This memo covers 12 crystals of space group P-3m1. Their minimum optical phonon frequency, maximum zone-centre phonon frequency without LO shift, effective hole mass and density were calculated with VASP 6.6.1 using PBEsol, and the results are tabulated below.

<table>
<tr><th>crystal</th><th>min. optical phonon at Γ (cm⁻¹)</th><th>max. phonon at Γ, no LO shift (cm⁻¹)</th><th>hole mass (mₑ)</th><th>density (g/cm³)</th></tr>
<tr><td>ZnBe2N2</td><td>118</td><td>699.3</td><td>0.612</td><td>4.827</td></tr>
<tr><td>Ca2NiPtO6</td><td>-158</td><td>681.9</td><td>2.395</td><td>5.923</td></tr>
<tr><td>Nb2SnO6</td><td>-40</td><td>670.6</td><td>1.592</td><td>6.563</td></tr>
<tr><td>GaAg2BiO4</td><td>27</td><td>625.9</td><td>1.628</td><td>7.949</td></tr>
<tr><td>CaBe2P2</td><td>140</td><td>521.5</td><td>0.261</td><td>2.548</td></tr>
<tr><td>Si2Ge</td><td>71</td><td>488.5</td><td>0.178</td><td>3.417</td></tr>
<tr><td>Ba2MgO3</td><td>39</td><td>475.6</td><td>1.012</td><td>5.800</td></tr>
<tr><td>Li2CuCl3</td><td>48</td><td>392.2</td><td>2.484</td><td>3.159</td></tr>
<tr><td>NaIrS2</td><td>114</td><td>343.6</td><td>0.883</td><td>6.506</td></tr>
<tr><td>LiSbS2</td><td>75</td><td>324.2</td><td>0.651</td><td>3.994</td></tr>
<tr><td>ScAgSe2</td><td>63</td><td>260.3</td><td>0.233</td><td>6.200</td></tr>
<tr><td>KTlBr2</td><td>40</td><td>125.2</td><td>1.049</td><td>4.731</td></tr>
</table>

Broadly, minimum optical phonon frequency and effective hole mass move in opposite directions: where the minimum optical phonon frequency is higher, the effective hole mass is usually smaller. ZnBe2N2 and Si2Ge are an exception: the minimum optical phonon frequency of ZnBe2N2 is higher (118 cm⁻¹ against 71 cm⁻¹), but its effective hole mass of 0.612 mₑ is larger than that of Si2Ge (0.178 mₑ). Li2CuCl3 shows the largest effective hole mass in the table, at 2.484 mₑ, whilst Si2Ge shows the smallest, at 0.178 mₑ. Negative entries in the phonon frequency table should be read as imaginary frequencies. They indicate that the structure is unstable as given.